Band gaps calculated for crystals of space group C2/m that contain oxygen

The values in the table were obtained from PBEsol calculations in Quantum ESPRESSO and cover the band gaps of 12 crystals of space group C2/m that contain oxygen. The geometries came from an earlier relaxation with PBE. The mean atomic mass was derived from the formula of each crystal rather than calculated.

| crystal | band gap (eV) | mean atomic mass (u) |
|---|---|---|
| Sr2ZrRuO6 | 0.0 | 46 |
| Na5In3O4 | 0.0 | 44 |
| In3Au5O4 | 0.0 | 116 |
| In3Cu5O4 | 0.0 | 61 |
| In3Ag5O4 | 0.0 | 79 |
| TaNbO5 | 1.8 | 51 |
| ScGaO3 | 3.2 | 33 |
| Na2CO3 | 3.7 | 18 |
| La4Y2O9 | 3.8 | 58 |
| ScAlO3 | 4.0 | 24 |
| NaLiCO3 | 4.1 | 15 |
| Al2O3 | 4.4 | 20 |

A larger band gap tended to go with a lower mean atomic mass in this set. The tendency did not hold for La4Y2O9 and Na5In3O4. Although the band gap of La4Y2O9 was larger (3.8 eV, compared with 0.0 eV), its mean atomic mass came out higher (58 u, compared with 44 u). Likewise, Na2CO3 had a mean atomic mass of 18 u while ScAlO3 had one of 24 u, which was higher, even though ScAlO3 had the larger band gap (4.0 eV against 3.7 eV). Among the crystals in the table, 4 contain indium. Their mean band gap came to 0.0 eV, while the remaining crystals averaged 3.1 eV.